**Calculated Fermi velocity and density of states near the Fermi level of crystals of two elements**

For 9 crystals of two elements, the Fermi velocity and density of states near the Fermi level were calculated with WC. The calculations were run in FLEUR MaX-R8.1, and the results are collected in the table. The crystal structures had been relaxed with LDA before these calculations. Unlike the other columns, the mean atomic mass follows directly from the formula.

| crystal | mean Fermi velocity (×10⁵ m/s) | mean atomic mass (u) | DOS within 0.2 eV of the Fermi level (states/eV per atom) |
|---|---|---|---|
| MnNi2 (CdI2 type) | 2.66 | 57.4 | 1.6 |
| MnFe2 (CdI2 type) | 3.06 | 55.5 | 1.6 |
| CoRh (Cmmm) | 3.22 | 80.9 | 1.6 |
| Ru2N (R-3m) | 4.71 | 72.0 | 1.0 |
| AlRh (CsCl type) | 5.82 | 64.9 | 0.3 |
| WN (WC type) | 7.48 | 98.9 | 0.5 |
| ZnCu3 (R-3m) | 10.35 | 64.0 | 0.3 |
| MgAg3 (I4/mmm) | 12.79 | 87.0 | 0.3 |
| CdAg3 (I4/mmm) | 13.99 | 109.0 | 0.3 |

- Among the listed crystals, the Fermi velocity is highest for CdAg3, at 13.99 ×10⁵ m/s, and lowest for MnNi2, at 2.66 ×10⁵ m/s.
- Crystals with a higher Fermi velocity tend to have a lower density of states near the Fermi level.
- This does not hold for every pair. WN has a higher Fermi velocity than AlRh (7.48 ×10⁵ m/s against 5.82 ×10⁵ m/s), but a higher density of states near the Fermi level (0.5 states/eV per atom against 0.3 states/eV per atom).